For 10 crystals that contain potassium, the effective electron mass and band gap come from calculations with r2SCAN in VASP. The table collects them. The crystal structures were relaxed beforehand with another method, PBE. Unlike the other columns, the mean atomic mass was not calculated. It is taken from the formula.

| crystal | electron mass (mₑ) | mean atomic mass (u) | band gap (eV) |
|---|---|---|---|
| K2AgBi (Cmcm) | 0.2 | 98.76 | 1.056 |
| KNa2SbI6 (P4/m) | 0.1 | 96.82 | 0.395 |
| K2Si2Pb2O7 (P-3) | 0.6 | 50.83 | 3.472 |
| K2NaCl3 (I4/mmm) | 0.5 | 34.59 | 5.570 |
| K5LiF6 (P-3m1) | 0.6 | 26.37 | 6.614 |
| KYHf2O6 (Fm-3m) | 0.6 | 58.10 | 3.071 |
| KScTi2O6 (Amm2) | 4.7 | 27.58 | 2.861 |
| K3NbO8 (I-42m) | 2.7 | 28.18 | 3.266 |
| KAgO (I4/mmm) | 0.6 | 54.32 | 1.797 |
| K3Cd2Cl7 (I4/mmm) | 0.5 | 49.19 | 3.121 |

The mean atomic mass and the band gap tend to move in opposite directions. A higher mean atomic mass usually comes with a smaller band gap. An exception to the trend: K2Si2Pb2O7 has a higher mean atomic mass than KScTi2O6 (50.83 u against 27.58 u), but a larger band gap (3.472 eV against 2.861 eV).